Crystals of space group Fm-3m: minimum direct gaps

The table below lists the minimum direct gaps of 9 crystals of space group Fm-3m, as calculated with HSE06@PBE in GPAW 26.7.0. The crystal structures used here had previously been relaxed with LDA. Unlike the other columns, the mean atomic mass is not calculated but obtained from the formula of each crystal.

```
crystal    mean atomic mass (u)  minimum direct gap (eV)
NaLaZr2O6                 44.03                    4.833
K2SeBr6                   70.73                    2.856
Rb2TeCl6                  56.80                    3.454
K2SnCl6                   45.51                    3.623
CsTlCl3                   88.73                    1.742
Cs2TeCl6                  67.35                    3.491
Tl2TeCl6                  83.23                    3.334
K2TeCl6                   46.50                    3.419
K2SiF6                    24.47                   10.453
```

The largest minimum direct gap in the table belongs to K2SiF6 (10.453 eV), the smallest to CsTlCl3 (1.742 eV). In most cases, the crystals whose minimum direct gap is larger are those whose mean atomic mass is lower. The tendency does not hold in every case. Compare Cs2TeCl6 and K2TeCl6: the former has the larger minimum direct gap (3.491 eV against 3.419 eV), but its mean atomic mass is higher (67.35 u against 46.50 u). The minimum direct gap increases steadily along K2TeCl6 3.419 eV, Rb2TeCl6 3.454 eV, Cs2TeCl6 3.491 eV, where one element is replaced by the next one down its group. The mean minimum direct gap is 3.177 eV among the 6 crystals that contain chlorine and 6.047 eV among the rest.